The table lists the distance to the site's neighbours and change in volume per atom of 11 point defects in crystals that contain indium, as calculated with PET-OMAD-S in UPET.

| crystal | crystal structure | defect | mean distance to neighbours (Å) | change in volume (%) |
|---|---|---|---|---|
| Hf2InC | P6_3/mmc | 6.25% Ta | 2.182 | -0.81 |
| Ga3InSb4 | Amm2 | 12.5% Sn | 2.673 | -0.04 |
| GaInSb2 | P-4m2 | 25% Ge | 2.680 | -1.77 |
| GaInCuAgTe4 | I-4 | 20% Hg | 2.791 | 0.75 |
| GaInSbP | P3m1 | Cd-doped, cell of 36 atoms | 2.666 | -0.98 |
| AlInBiP | Pm | Te-doped, cell of 32 atoms | 2.834 | -0.19 |
| In3Bi3S8 | R-3m | Pb-doped, cell of 28 atoms | 2.921 | 4.78 |
| In5SbAs4 | R3m | 20% Mg | 2.631 | -0.86 |
| Al3InSb4 | P-43m | 12.5% Ge | 2.517 | -2.24 |
| Al3InC3 | P-6m2 | 8.33% N | 2.030 | -1.09 |
| GaIn2Te2Se | P3m1 | 25% Pb | 3.196 | 2.17 |

As a rule, crystals whose change in volume per atom is larger also have a larger distance to the site's neighbours. One departure is seen for Hf2InC with 6.25% Ta, whose change in volume per atom of -0.81 % is larger than the -1.77 % of GaInSb2 with 25% Ge, while its distance to the site's neighbours of 2.182 Å is smaller than the 2.680 Å of GaInSb2 with 25% Ge. A further exception is formed by Al3InC3 with 8.33% N and Al3InSb4 with 12.5% Ge: Al3InC3 with 8.33% N has the larger change in volume per atom of the two (-1.09 % against -2.24 %), yet its distance to the site's neighbours is smaller than that of Al3InSb4 with 12.5% Ge (2.030 Å against 2.517 Å). A mean change in volume per atom of -1.18 % is found for the 5 crystals that contain antimony. The others average 0.94 %. Among the crystals listed, Pb-doped In3Bi3S8 has the largest change in volume per atom, at 4.78 %, and Al3InSb4 with 12.5% Ge the smallest, at -2.24 %.